Each row is one of 6 crystals of space group Pmmm, and the columns give its Drude plasma energy, volume per atom and product of resistivity and mean free path as calculated with PBE using VASP.

| crystal | Drude plasma energy (eV) | volume per atom (Å³) | resistivity × mean free path (×10⁻¹⁶ Ω m²) |
|---|---|---|---|
| NiIr | 5.209 | 12.9 | 6.047 |
| MnFeNiPt | 5.845 | 13.1 | 6.990 |
| FeCoPt2 | 6.079 | 13.8 | 7.631 |
| CoCuPt2 | 6.129 | 13.7 | 7.648 |
| NiIrW2 | 5.409 | 14.4 | 9.470 |
| Ta2AlCu | 4.660 | 16.0 | 12.182 |

Compare the volume per atom and product of resistivity and mean free path columns: a larger volume per atom tends to go with a larger product of resistivity and mean free path. An exception is FeCoPt2: its volume per atom is larger than that of CoCuPt2 (13.8 Å³ against 13.7 Å³), yet its product of resistivity and mean free path is smaller (7.631 ×10⁻¹⁶ Ω m² against 7.648 ×10⁻¹⁶ Ω m²). Since PBE usually gives volumes a bit larger than measured, its densities tend to be a bit too low.